In the table that follows, 8 crystals of space group Cmcm that contain carbon are listed together with their mean nearest-neighbour distance and density, as calculated with SevenNet-l3i5 in SevenNet. The mean atomic mass is included for comparison. It is obtained from the formula rather than from the calculations.

| crystal | mean nearest-neighbour distance (Å) | mean atomic mass (u) | density (g/cm³) |
|---|---|---|---|
| Re3C | 2.168 | 142.7 | 18.679 |
| LuRe2SiC | 2.199 | 117.5 | 12.638 |
| LaRe2SiC | 2.245 | 110.3 | 11.043 |
| YRe2SiC | 2.214 | 100.3 | 10.560 |
| WC | 2.081 | 97.9 | 14.707 |
| ZrHf2C3 | 2.326 | 80.7 | 10.487 |
| NiCN2 | 1.453 | 24.7 | 4.191 |
| CaC2 | 1.808 | 21.4 | 2.713 |

In general, a higher mean atomic mass is accompanied by a higher density, although the relation is not strict. An exception is provided by LaRe2SiC and WC. The mean atomic mass is higher for LaRe2SiC, at 110.3 u compared with 97.9 u, yet the density of LaRe2SiC is lower, at 11.043 g/cm³ compared with 14.707 g/cm³. That LaRe2SiC is less dense than WC, although its atoms are heavier, is due to the greater room they occupy. Each atom in LaRe2SiC takes up 16.6 Å³ on average, as against 11.1 Å³ in WC. The highest density in the table is found for Re3C (18.679 g/cm³), and the lowest density for CaC2 (2.713 g/cm³).